How niobium-doped crystals differ in change in volume per atom, distance to the site's neighbours and substitution energy

For 16 niobium-doped crystals, the change in volume per atom, distance to the site's neighbours and substitution energy shown below come from calculations with PET-OMat-S+D3(BJ), run in UPET.

| crystal | crystal structure | defect | change in volume (%) | mean distance to neighbours (Å) | substitution energy (eV) |
|---|---|---|---|---|---|
| SiGeSnN4 | Cc | Nb-doped, cell of 28 atoms | -0.56 | 1.94 | -1.826 |
| GeO2 | P4_12_12 | Nb-doped, cell of 24 atoms | 5.78 | 1.89 | -1.307 |
| WSeS | P-6m2 | Nb-doped, cell of 24 atoms | 0.13 | 2.46 | -1.051 |
| W2TeSeS2 | P3m1 | Nb-doped, cell of 24 atoms | 0.60 | 2.60 | -1.038 |
| WMoSe3S | P3m1 | Nb-doped, cell of 24 atoms | 0.48 | 2.51 | -0.649 |
| PtSnSe2S2 | P2/m | Nb-doped, cell of 24 atoms | 2.55 | 2.58 | -0.484 |
| MoS2 | P6_3/mmc | Nb-doped, cell of 24 atoms | 0.60 | 2.44 | -0.441 |
| TiSiC2 | P3m1 | Nb-doped, cell of 48 atoms | 0.39 | 2.04 | 0.590 |
| Hf3TiSe3S5 | P3m1 | Nb-doped, cell of 48 atoms | -0.01 | 2.55 | 1.021 |
| Ta2O5 | Pbam | Nb-doped, cell of 28 atoms | 0.23 | 1.95 | 1.115 |
| ZrTi2Pb3O9 | Pm | Nb-doped, cell of 30 atoms | 0.43 | 1.99 | 1.544 |
| ZrHfTi2O8 | P2 | Nb-doped, cell of 24 atoms | 2.47 | 1.97 | 1.978 |
| GaSe | P-6m2 | Nb-doped, cell of 32 atoms | 0.40 | 2.51 | 2.208 |
| HfTiO4 | I-4m2 | Nb-doped, cell of 30 atoms | -0.20 | 2.01 | 3.286 |
| AlN | wurtzite | Nb-doped, cell of 48 atoms | 1.27 | 2.03 | 3.744 |
| ZrHf3O8 | Amm2 | Nb-doped, cell of 24 atoms | -0.96 | 2.02 | 3.979 |

Looking at change in volume per atom alone, Nb-doped GeO2 leads with 5.78 %, and Nb-doped ZrHf3O8 trails with -0.96 %. In this table, change in volume per atom and substitution energy show no clear relation to each other.

The defects are taken as neutral, with energies for atoms exchanged with the pure elements.